## Calculated volume per atom and density for crystals of space group Pm

Below, the volume per atom and density are listed for 17 crystals of space group Pm. These values were obtained from calculations with Stillinger-Weber in LAMMPS.

```
crystal	volume per atom (Å³)	density (g/cm³)
Cd3HgTe4	33.9	6.416
Cd4Te3Se	32.3	5.854
CdHgTeSe	30.8	7.010
Zn2Cd2Te3S	28.5	5.615
Cd8Se3S5	25.9	5.201
Hg4SeS3	25.8	7.853
Zn4Te2SeS	24.9	5.225
Cd3HgS4	24.9	5.551
Zn2Hg2Se3S	24.6	6.753
Zn8Te3Se3S2	24.2	5.166
Zn3CdSe4	23.9	5.420
Zn2CdHgSe2S2	23.8	5.815
ZnCdHg2S4	23.6	6.210
ZnCd3S4	23.5	4.693
Zn4TeSeS2	22.9	4.824
CdZnS2	22.2	4.516
Zn7HgS8	20.5	4.639
```

The largest volume per atom in the table is found for Cd3HgTe4 (33.9 Å³), and the smallest for Zn7HgS8 (20.5 Å³). A tendency can be seen for the volume per atom to be larger where the density is higher. This does not hold for ZnCdHg2S4 and Cd8Se3S5. The density of ZnCdHg2S4 is higher (6.210 g/cm³ against 5.201 g/cm³), but its volume per atom is smaller, at 23.6 Å³ against 25.9 Å³. A further exception is found for Zn2Hg2Se3S and Zn2Cd2Te3S: Zn2Hg2Se3S has the higher density (6.753 g/cm³ against 5.615 g/cm³), yet its volume per atom is smaller than that of Zn2Cd2Te3S (24.6 Å³ against 28.5 Å³). The density follows from the mean atomic mass in u divided by the volume per atom in Å³, times 1.6605 to convert to g/cm³. The density is almost equal for Cd4Te3Se (5.854 g/cm³) and Zn2CdHgSe2S2 (5.815 g/cm³), whereas the volume per atom differs clearly, at 32.3 Å³ against 23.8 Å³. Averaged over the 13 crystals that contain sulfur, the volume per atom comes to 24.3 Å³. The other crystals give a mean of 30.2 Å³.